# Computed values of change in volume per atom, maximum atomic spin moment and distance to the site's neighbours for point defects in crystals that contain indium

For this report, the change in volume per atom, maximum atomic spin moment and distance to the site's neighbours of 7 point defects in crystals that contain indium were calculated with r2SCAN using VASP, and the results are collected in the following table.

| crystal | crystal structure | defect | change in volume (%) | max. spin moment of an atom (μB) | mean distance to neighbours (Å) |
|---|---|---|---|---|---|
| InN | wurtzite | 25% Eu | 5.8 | 6.043 | 2.28 |
| MgInBr3 | Pnma | 4.17% Te | 0.8 | 0.296 | 2.91 |
| Al3InN4 | Pm | 6.25% C | 0.7 | 0.314 | 2.02 |
| InAlN2 | P3m1 | 5.56% C | 0.5 | 0.261 | 2.07 |
| InP | zinc blende | Ti-doped, cell of 32 atoms | -0.8 | 0.793 | 2.45 |
| InAs | zinc blende | 6.25% Mn | -1.3 | 4.109 | 2.51 |
| InCuSe2 | I-42d | Rh-doped, cell of 32 atoms | -2.3 | 1.283 | 2.43 |

The maximum atomic spin moment ranges from 0.261 μB for InAlN2 with 5.56% C, which has the smallest maximum atomic spin moment, up to 6.043 μB for InN with 25% Eu, which has the largest maximum atomic spin moment. The distance to the site's neighbours does not follow the maximum atomic spin moment in any obvious pattern across this set of crystals.